Table of distance to the site's neighbours and change in volume per atom for point defects in crystals that contain oxygen

The table holds the distance to the site's neighbours and change in volume per atom of 12 point defects in crystals that contain oxygen. All values are my own calculations with MACE-MPA-0, run in MACE.

```
crystal	crystal structure	defect	mean distance to neighbours (Å)	change in volume (%)
Sr2Hf3O8	C2/m	P-doped, cell of 26 atoms	2.577	3.09
HfO2	Pca2_1	25% Y	2.329	6.47
Sc2SO2	P6_3/mmc	Sn-doped, cell of 30 atoms	2.312	2.03
LuCu2O4	I4_1/a	Hg-doped, cell of 28 atoms	2.237	3.64
SrNi4O8	R-3m	F-doped, cell of 26 atoms	2.158	1.14
Fe2BiSbO6	R3	Sn-doped, cell of 40 atoms	2.109	2.44
TaVO5	Pnma	Sn-doped, cell of 28 atoms	2.056	1.57
PbSb2O6	P-31m	W-doped, cell of 54 atoms	2.011	0.50
SrFeCO2	P4/mmm	Cr-doped, cell of 30 atoms	1.960	-0.09
SnSiO4	C222_1	Ga-doped, cell of 24 atoms	1.845	-0.09
MgSnB2O6	R-3	12.5% Si	1.651	0.95
SiCO4	C222_1	6.25% N	1.335	-0.79
```

The largest change in volume per atom here belongs to HfO2 with 25% Y, at 6.47 %. At the other end is SiCO4 with 6.25% N, with −0.79 %. There is a tendency for the distance to the site's neighbours to be larger in crystals whose change in volume per atom is larger, but it does not hold for every pair. An exception I find is MgSnB2O6 with 12.5% Si, whose change in volume per atom (0.95 %) is larger than that of Cr-doped SrFeCO2 (−0.09 %) while its distance to the site's neighbours (1.651 Å) is smaller than that of Cr-doped SrFeCO2 (1.960 Å).